This table collects the calculated density of states near the Fermi level, outward shift of the neighbours, maximum shift of a host atom and defect formation energy of 11 point defects in crystals that contain tantalum. The unnamed code serves for all calculations, which use r2SCAN.

| crystal | crystal structure | defect | DOS within 0.4 eV of the Fermi level (states/eV per atom) | mean outward shift of neighbours (Å) | max. shift of a host atom (Å) | defect formation energy (eV) |
|---|---|---|---|---|---|---|
| TaRe | Cmmm | Re-on-Ta antisite, cell of 32 atoms | 0.535 | -0.03 | 0.04 | 0.227 |
| TaWMo2N4 | P-6m2 | N vacancy (next to 3 Mo and 3 Ta), cell of 31 atoms | 0.365 | 0.01 | 0.06 | 3.300 |
| ZrTa4C5 | R-3m | C vacancy (site 2 of 3), cell of 39 atoms | 0.304 | 0.06 | 0.07 | 1.375 |
| ZrTaIr2Si2 | Pmn2_1 | Ir-on-Zr antisite, cell of 24 atoms | 0.430 | -0.04 | 0.09 | 2.642 |
| TaSiAs | P4/nmm | Ta-on-As antisite, cell of 24 atoms | 0.269 | 0.00 | 0.09 | 3.204 |
| TaWC | P3m1 | W vacancy, cell of 26 atoms | 0.342 | 0.07 | 0.10 | 3.058 |
| Ta2NbN3 | P3 | Nb vacancy (6-fold site), cell of 35 atoms | 0.191 | 0.06 | 0.11 | 4.009 |
| TiTaRu2 | P4/mmm | Ta vacancy, cell of 31 atoms | 0.412 | -0.01 | 0.11 | 0.949 |
| HfTa2Si6 | C222 | Ta vacancy, cell of 35 atoms | 0.267 | -0.06 | 0.14 | 4.278 |
| TaSi4C5 | P3m1 | C vacancy (site 1 of 5), cell of 39 atoms | 0.153 | -0.16 | 0.19 | 0.852 |
| TaSi2C3 | P3m1 | Si vacancy (site 2 of 4), cell of 47 atoms | 0.205 | 0.31 | 0.48 | 6.350 |

Of all entries, the Si vacancy in TaSi2C3 shows the largest maximum shift of a host atom, at 0.48 Å, while the Re-on-Ta antisite in TaRe shows the smallest maximum shift of a host atom, at 0.04 Å. The density of states near the Fermi level and the maximum shift of a host atom run in opposite directions: where the density of states near the Fermi level is higher, the maximum shift of a host atom is usually smaller. One exception is the Ta vacancy in TiTaRu2: its density of states near the Fermi level is higher than that of the C vacancy in ZrTa4C5 (0.412 states/eV per atom against 0.304 states/eV per atom), yet its maximum shift of a host atom is larger (0.11 Å against 0.07 Å). We split the table into the 4 crystals that contain carbon and the others. Their mean maximum shift of a host atom is 0.21 Å and 0.09 Å, respectively. The defects here are neutral. Their energies assume that atoms are exchanged with the pure elements.